# Values of shear modulus and elastic constant C11 for crystals of space group R32

Each row of the table is one of 11 crystals of space group R32. The columns hold shear modulus and elastic constant C11, and these were computed in the unnamed code with HSE06.

| crystal | shear modulus (GPa) | C11 (GPa) |
|---|---|---|
| Al5Mo | 96 | 229.2 |
| Al2Ru3Mo3 | 101 | 380.3 |
| TaMo2N3 | 210 | 659.2 |
| Al2W3Mo3 | 147 | 448.8 |
| TaW2N3 | 209 | 688.0 |
| TaNb2N3 | 259 | 672.8 |
| VW2N3 | 235 | 720.5 |
| Pd3Se2 | 34 | 145.3 |
| TaV2N3 | 272 | 675.1 |
| Ta2VN3 | 268 | 685.2 |
| VMo2N3 | 233 | 701.3 |

Compare the columns for shear modulus and elastic constant C11. Where the shear modulus is higher, the elastic constant C11 is mostly higher too. TaNb2N3 and TaW2N3 go against this tendency. TaNb2N3 has the higher shear modulus of the two (259 GPa and 209 GPa), but its elastic constant C11 of 672.8 GPa is lower than that of TaW2N3, which is 688.0 GPa.